The surface energy, net spin moment per atom, mean nearest-neighbour distance and density of states near the Fermi level of films with (001) faces from calculation

Using the unnamed code, I obtained the surface energy, net spin moment per atom, mean nearest-neighbour distance and density of states near the Fermi level of 8 films with (001) faces at the PBEsol level. These calculated values are listed in the table.

| crystal | crystal structure | film | surface energy (J/m²) | net moment per atom (μB) | mean nearest-neighbour distance (Å) | DOS within 0.2 eV of the Fermi level (states/eV per atom) |
|---|---|---|---|---|---|---|
| CrCoSi2(001) | P2_1 | 13.6 Å | 2.5 | 0.3 | 2.299 | 0.68 |
| Ti2CrN3(001) | Immm | 8.8 Å | 2.8 | 0.3 | 2.013 | 0.41 |
| FeMoSi2(001) | P2_1 | 4.7 Å | 2.7 | 0.6 | 2.382 | 0.89 |
| MnSe2(001) | Pa-3 | 11.6 Å | 0.8 | 0.7 | 2.372 | 0.70 |
| CoCu(001) | P2/m | 6.1 Å | 2.1 | 0.8 | 2.408 | 1.02 |
| Co6Ru(001) | C2/m | 11.0 Å | 3.2 | 1.3 | 2.405 | 1.45 |
| Mn2ZnS3(001) | Immm | 5.3 Å | 1.0 | 1.5 | 2.436 | 0.35 |
| Fe(001) | bcc | 8.5 Å | 3.1 | 2.5 | 2.410 | 1.44 |

The calculated mean nearest-neighbour distance is smallest for Ti2CrN3(001), with 2.013 Å, and largest for Mn2ZnS3(001), with 2.436 Å. As a rule, though not without exception, a crystal with a larger net spin moment per atom also has a larger mean nearest-neighbour distance here. An exception is MnSe2(001): its net spin moment per atom of 0.7 μB is larger than that of FeMoSi2(001) (0.6 μB), but its mean nearest-neighbour distance is smaller, 2.372 Å compared with 2.382 Å.